So far I have finished 12 films that contain germanium. The table shows their band gap, ionisation energy and electron affinity, all calculated with PBE+D3(BJ) in CP2K 2026.2. Before these calculations, the structures had been relaxed with PBEsol.

```
crystal,crystal structure,film,band gap (eV),ionisation energy (eV),electron affinity (eV)
Na3AlGeSe(010),Ima2,13.8 Å,0.470,2.678,2.2
Ge2Sn(100),C2/m,"12.6 Å, H-capped",0.255,4.378,4.1
GeSn(0001),R-3m,"7.1 Å, H-capped",0.236,4.685,4.4
Si2GeC(100),Pmn2_1,9.9 Å,0.372,4.747,4.4
SiGe3Sn2(010),Cm,"6.3 Å, H-capped",1.339,4.754,3.4
Si2GeSnC2(11-20),P3m1,3.5 Å,0.571,4.774,4.2
Ge3Sn(10-10),P-3m1,"3.6 Å, H-capped",1.135,4.826,3.7
MgGeN2(11-20),P3m1,8.0 Å,0.821,4.978,4.2
Si4Ge2SnC3(11-20),P3m1,3.5 Å,0.774,4.993,4.2
Ge2SnO6(001),C2/c,10.6 Å,1.123,7.254,6.1
GeSnO4(010),Cmmm,6.6 Å,1.258,7.668,6.4
SiGeO4(010),P2_1/c,4.3 Å,3.109,8.749,5.6
```

SiGeO4(010) comes out with the largest band gap in the table, 3.109 eV, while the smallest band gap, 0.236 eV, belongs to GeSn(0001). As far as I can see, the band gap tends to follow the ionisation energy: where the ionisation energy is higher, the band gap is usually larger too.

The trend fails for Si4Ge2SnC3(11-20) and SiGe3Sn2(010). Si4Ge2SnC3(11-20) leads in ionisation energy, 4.993 eV to 4.754 eV, and yet its band gap of 0.774 eV is smaller than the 1.339 eV of SiGe3Sn2(010). Another exception comes from GeSn(0001) and Na3AlGeSe(010). Although GeSn(0001) has the higher ionisation energy of the two (4.685 eV versus 2.678 eV), its band gap (0.236 eV) is smaller than that of Na3AlGeSe(010) (0.470 eV). The mean band gap differs between the two groups, at 1.830 eV for the 3 crystals that contain oxygen and 0.664 eV for all others.